Here I have collected change in volume per atom, density of states near the Fermi level and substitution energy for 15 boron-doped crystals that contain carbon. All values were calculated with PBEsol, using VASP.

| crystal | crystal structure | defect | change in volume (%) | DOS within 0.4 eV of the Fermi level (states/eV per atom) | substitution energy (eV) |
|---|---|---|---|---|---|
| TiAl2Mo3C2 | P3m1 | B-doped, cell of 32 atoms | 0.6 | 0.5 | 0.5 |
| Nb2CS | P6_3/mmc | B-doped, cell of 32 atoms | 0.4 | 0.4 | -0.3 |
| Ti2AlC | P6_3/mmc | B-doped, cell of 32 atoms | 0.9 | 0.4 | 1.6 |
| Zr4Al2CN | P-3m1 | B-doped, cell of 32 atoms | 1.0 | 0.4 | 1.3 |
| Zr2InC | P6_3/mmc | B-doped, cell of 32 atoms | 0.9 | 0.4 | 1.2 |
| Hf3Al2WC2 | P3m1 | B-doped, cell of 32 atoms | 0.5 | 0.4 | 0.2 |
| TaNbC2 | R-3m | B-doped, cell of 28 atoms | 0.6 | 0.3 | 0.0 |
| TiNbC2 | R-3m | B-doped, cell of 28 atoms | 0.7 | 0.3 | 0.5 |
| Hf2MoSiC4 | P3m1 | B-doped, cell of 32 atoms | 0.8 | 0.3 | 0.7 |
| WMoC2 | Pmm2 | B-doped, cell of 32 atoms | 0.6 | 0.2 | 0.7 |
| Hf3CN2 | P2/m | B-doped, cell of 24 atoms | 1.6 | 0.2 | 2.6 |
| ZrHfCN | R3m | B-doped, cell of 32 atoms | 1.1 | 0.2 | 2.5 |
| Hf2CN | R-3m | B-doped, cell of 28 atoms | 0.8 | 0.2 | 1.1 |
| WC | WC type | B-doped, −1.5% biaxial strain in the (0001) plane, cell of 36 atoms | 0.3 | 0.2 | 0.9 |
| TaWCN | Pmm2 | B-doped, cell of 32 atoms | 0.6 | 0.2 | 0.8 |

On the whole, the change in volume per atom rises with the substitution energy: where the substitution energy is higher, the change in volume per atom is mostly larger too. The tendency does not hold for B-doped WC and B-doped TiAl2Mo3C2. Although B-doped WC has the higher substitution energy, 0.9 eV compared with 0.5 eV, its change in volume per atom of 0.3 % is smaller than the 0.6 % of B-doped TiAl2Mo3C2. B-doped Hf3CN2 has the largest change in volume per atom here, at 1.6 %, and B-doped WC the smallest, at 0.3 %. The defects are neutral, and their energies are for atoms exchanged with the pure elements.